**Crystals of space group Pmn2_1 that contain tin: band gaps**

For 8 crystals of space group Pmn2_1 that contain tin, the band gaps were calculated in VASP 6.6.1 at the SCAN level and are listed in the table. The geometries used here were relaxed with PBEsol in a separate step. Only the mean atomic mass is not a calculated value. It is derived from the formula.

```
crystal,band gap (eV),mean atomic mass (u)
MoSnO5,0.922,42.1
MgCdSn2O6,2.125,47.0
WSnO5,0.977,54.6
Cu2ZnSnS4,0.336,54.9
HfSnO4,2.919,60.2
CuAg2Sn,0.000,99.5
NiPdSn2,0.000,100.6
PdPtSn2,0.000,134.7
```

The mean atomic mass and the band gap tend to move in opposite directions: where the mean atomic mass is higher, the band gap is usually smaller. HfSnO4 and MoSnO5 break the pattern. HfSnO4 has the higher mean atomic mass, 60.2 u to 42.1 u, but its band gap is larger, 2.919 eV to 0.922 eV. Averaged over the 4 crystals that contain oxygen, the band gap is 1.736 eV. For the rest it is 0.084 eV.